Volume per atom and maximum zone-centre phonon frequency without LO shift of crystals of space group R3m that contain phosphorus

The table lists 6 crystals of space group R3m that contain phosphorus with their volume per atom and maximum zone-centre phonon frequency without LO shift. Every value comes from my r2SCAN calculations in the unnamed plane-wave code.

```
crystal      volume per atom (Å³)  max. phonon at Γ, no LO shift (cm⁻¹)
In5SbAsP3                  28.076                                 321.9
Ga5SbAsP3                  22.357                                 373.5
B5SbAsP3                   13.316                                 793.9
GaIn3P4                    24.381                                 363.6
Al5SbAsP3                  22.633                                 454.3
Al3In2As3P2                24.006                                 433.9
```

I get the highest maximum zone-centre phonon frequency without LO shift for B5SbAsP3 (793.9 cm⁻¹) and the lowest maximum zone-centre phonon frequency without LO shift for In5SbAsP3 (321.9 cm⁻¹). Where the maximum zone-centre phonon frequency without LO shift is higher, the volume per atom is mostly smaller. One case that goes against this is Al5SbAsP3 and Ga5SbAsP3: Al5SbAsP3 has the higher maximum zone-centre phonon frequency without LO shift of the two (454.3 cm⁻¹ against 373.5 cm⁻¹), yet its volume per atom of 22.633 Å³ is larger than the 22.357 Å³ of Ga5SbAsP3. For the 3 crystals that contain indium I get a mean maximum zone-centre phonon frequency without LO shift of 373.1 cm⁻¹, against 540.6 cm⁻¹ for all the others. The series B5SbAsP3 793.9 cm⁻¹, Al5SbAsP3 454.3 cm⁻¹, Ga5SbAsP3 373.5 cm⁻¹, In5SbAsP3 321.9 cm⁻¹ shows the maximum zone-centre phonon frequency without LO shift dropping steadily as the element moves down the group.